**Oxygen vacancies and their calculated maximum shift of a host atom and outward shift of the neighbours**

The table below lists the maximum shift of a host atom and outward shift of the neighbours of 10 oxygen vacancies. All values were calculated with MACE-MPA-0 in MACE 0.3.16.

| crystal | crystal structure | defect | max. shift of a host atom (Å) | mean outward shift of neighbours (Å) |
|---|---|---|---|---|
| Ca4SbPO | I4mm | O vacancy, cell of 34 atoms | 0.13 | 0.1 |
| La2O3 | P6/mmm | O vacancy, cell of 29 atoms | 0.16 | 0.2 |
| Mg4SiGeO8 | P3m1 | O vacancy (site 2 of 4), cell of 27 atoms | 0.24 | -0.1 |
| LaNbSi2O8 | I-4m2 | O vacancy (site 2 of 2), cell of 35 atoms | 0.26 | 0.0 |
| Be2Al3GaO8 | Pm | O vacancy (site 5 of 8), cell of 41 atoms | 0.28 | 0.1 |
| ReWO6 | Cmmm | O vacancy (site 6 of 6), cell of 23 atoms | 0.30 | 0.1 |
| TiFeO3 | R3c | O vacancy, cell of 39 atoms | 0.36 | 0.2 |
| Sr2HfSnO6 | I4/m | O vacancy (4-fold site), cell of 29 atoms | 0.36 | 0.0 |
| La3YO6 | P3m1 | O vacancy (site 2 of 6), cell of 29 atoms | 0.37 | 0.1 |
| Si3GeO8 | Cmmm | O vacancy (site 3 of 3), cell of 23 atoms | 0.73 | -0.2 |

In this table, the outward shift of the neighbours and the maximum shift of a host atom show no clear relation to each other. The maximum shift of a host atom is largest for the O vacancy in Si3GeO8 (0.73 Å) and smallest for the O vacancy in Ca4SbPO (0.13 Å).